# A comparison of formation energy and maximum atomic spin moment across crystals that contain palladium

Here we consider 12 crystals that contain palladium and report their formation energy and maximum atomic spin moment, which were calculated at the PBEsol level with VASP.

```
crystal,formation energy (eV/atom),max. spin moment of an atom (μB)
Co4AgPd3 (R-3m),0.21,1.823
Fe2Pd (P6_3/mmc),0.19,2.861
MnCo2Pd (P2_1/m),0.12,1.425
Co3Ni2Pd3 (Pmm2),0.06,1.872
Mn2Fe2Co10NiPd (I4/mmm),0.06,2.695
NiPd3 (Cu3Au type),0.03,0.765
FeCo2Pd5 (Pm),0.01,2.996
CoPdB (Fmmm),-0.06,0.915
Fe2Pd9Pt (P4/mmm),-0.07,3.230
Mn2FePd4Pt (Pmm2),-0.15,3.838
Co5Pd3SiGe3 (P3m1),-0.29,0.612
VNi2Pd3Ge3 (Amm2),-0.34,1.074
```

Of all entries, Mn2FePd4Pt shows the largest maximum atomic spin moment and Co5Pd3SiGe3 the smallest. There is no evident connection here between the formation energy and the maximum atomic spin moment. For the 5 entries that contain iron, the mean maximum atomic spin moment comes to 3.124 μB. The other entries average 1.212 μB.